For 13 crystals of three elements we calculated the minimum direct gaps with PBE0@PBE in GPAW, and the table collects those values. We took the structures as relaxed with rVV10 and then ran the calculations on them. The mean atomic mass is set by the formula alone, and the calculations don't enter into it.

```
crystal   structure  minimum direct gap (eV)  mean atomic mass (u)
WMoTe4        P-6m2                      2.0                   132
WMoTe4         C2/m                      2.0                   132
Ge7SnSe8         Cm                      2.1                    79
Ge2BrN       Pmn2_1                      2.2                    60
Ge2SeS       Pmn2_1                      2.4                    64
W3MoSe8       P-6m2                      2.5                   107
Ge7SnS8          Cm                      2.6                    55
W3MoS8        P-6m2                      2.7                    75
Ge7SnO8          Cm                      2.8                    47
SnPb3O4        I4mm                      3.3                   101
WMo3O12          Pm                      4.6                    41
WMoO6            Pm                      4.7                    47
GeSnF4         P2_1                      6.0                    45
```

- If we go down the group in the series Ge7SnO8 2.8 eV, Ge7SnS8 2.6 eV, Ge7SnSe8 2.1 eV, the minimum direct gap keeps falling.
- A crystal with a higher mean atomic mass here usually has a smaller minimum direct gap, though it isn't a strict rule.
- Against the trend, SnPb3O4 has a higher mean atomic mass than Ge2BrN, 101 u against 60 u, and a minimum direct gap that is larger, 3.3 eV against 2.2 eV.
- We can write down one more exception with W3MoSe8 and Ge7SnSe8. The mean atomic mass is higher for W3MoSe8, 107 u compared with 79 u for Ge7SnSe8. For minimum direct gap, though, the value of W3MoSe8, 2.5 eV, is larger than the value of Ge7SnSe8, 2.1 eV.
- Averaged over the 4 crystals that contain oxygen, the minimum direct gap is 3.8 eV, while the others come to 2.7 eV.